Below you'll find maximum zone-centre phonon frequency without LO shift, mean nearest-neighbour distance and minimum optical phonon frequency for 8 crystals that contain hafnium. These are calculated values. I used VASP 6.6.1 with LDA.

```
crystal    structure  max. phonon at Γ, no LO shift (cm⁻¹)  mean nearest-neighbour distance (Å)  min. optical phonon at Γ (cm⁻¹)
Hf2Ag         I4/mmm                                163.12                                 2.94                            111.3
HfTiSi2         Pmmm                                365.54                                 2.66                             69.1
HfMoSi2         Pmm2                                400.45                                 2.62                            145.4
Sr2HfSnO6       I4/m                                815.84                                 2.15                            -74.1
BaCaHf2O6       Amm2                                821.69                                 2.13                            -98.4
HfO2          P2_1/c                                783.47                                 2.05                            125.7
ZrHfO4          Cmmm                                801.79                                 2.07                            110.6
ZrHfS4          Pmmn                                380.89                                 2.51                            -67.9
```

Of all these crystals, Hf2Ag has the largest mean nearest-neighbour distance and HfO2 the smallest. The values are 2.94 Å and 2.05 Å. Maximum zone-centre phonon frequency without LO shift and mean nearest-neighbour distance tend to go opposite ways. Where the maximum zone-centre phonon frequency without LO shift is higher, the mean nearest-neighbour distance is usually smaller. HfO2 and Sr2HfSnO6 are a counterexample. With 815.84 cm⁻¹ against 783.47 cm⁻¹, Sr2HfSnO6 has the higher maximum zone-centre phonon frequency without LO shift. But its mean nearest-neighbour distance is larger: 2.15 Å, against 2.05 Å for HfO2.

In the phonon table, a negative frequency stands for an imaginary one. It means the structure is not stable in this form.